The table lists density, formation energy and minimum direct gap for 10 crystals of space group R3m, calculated with r2SCAN in the unnamed code.

| crystal | density (g/cm³) | formation energy (eV/atom) | minimum direct gap (eV) |
|---|---|---|---|
| ScBN2 | 3.478 | -0.786 | 3.03 |
| MgBe3Te2S2 | 3.735 | -0.867 | 2.27 |
| Al3InSb3As | 4.550 | -0.309 | 1.10 |
| Ti2AlNi2P | 5.198 | -0.750 | 0.52 |
| Ti2AlPd2P | 5.984 | -0.684 | 0.72 |
| Li4CuAuSb2 | 6.647 | -0.525 | 0.24 |
| ZrHfSn2O6 | 6.893 | -2.679 | 3.19 |
| ZnAlTlO4 | 7.285 | -1.873 | 1.38 |
| TiSnPb2O6 | 8.607 | -2.050 | 3.14 |
| Ti2AlPt2P | 8.767 | -1.012 | 0.88 |

A higher formation energy mostly comes with a smaller minimum direct gap. Exceptions exist, among them Al3InSb3As and Ti2AlNi2P. The formation energy of Al3InSb3As is higher (-0.309 eV/atom versus -0.750 eV/atom), while its minimum direct gap is larger (1.10 eV versus 0.52 eV).

Another case: ScBN2 shows a higher formation energy than ZnAlTlO4 does (-0.786 eV/atom and -1.873 eV/atom), and still its minimum direct gap, at 3.03 eV, is larger than the 1.38 eV of ZnAlTlO4. The largest minimum direct gap belongs to ZrHfSn2O6 (3.19 eV), the smallest to Li4CuAuSb2 (0.24 eV). Splitting the table gives a mean minimum direct gap of 0.92 eV for the 5 crystals that contain aluminium and 2.37 eV for the rest. In Ti2AlNi2P 0.52 eV, Ti2AlPd2P 0.72 eV, Ti2AlPt2P 0.88 eV, only one element changes, moving down its group, and the minimum direct gap rises with every step.

Not every crystal here is known to be makeable. Calculations of this kind cannot settle that, and some of the structures exist only on paper.